**Sheets that contain chlorine: calculated mean nearest-neighbour distance and band gap**

For 11 sheets that contain chlorine, the mean nearest-neighbour distance and band gap were calculated with VASP at the r2SCAN level. The results are given in the table.

| crystal | mean nearest-neighbour distance (Å) | band gap (eV) |
|---|---|---|
| YCl3 | 2.65 | 5.65 |
| AsTeCl | 2.74 | 1.92 |
| SbAsI3BrCl2 | 2.52 | 3.16 |
| Cr2Br3Cl3 | 2.41 | 2.25 |
| SbTeCl | 2.91 | 1.79 |
| BiTeCl | 2.98 | 2.09 |
| In2BrCl | 2.87 | 2.83 |
| Zr2BrN2Cl | 2.37 | 2.08 |
| Cd4IBr5Cl2 | 2.76 | 3.61 |
| CoBrCl | 2.49 | 1.43 |
| Bi2Br3Cl3 | 2.78 | 3.57 |

For the crystals listed, the band gap does not follow the mean nearest-neighbour distance in any evident way. The mean band gap is 1.93 eV for the 3 crystals that contain tellurium and 3.07 eV for those that do not.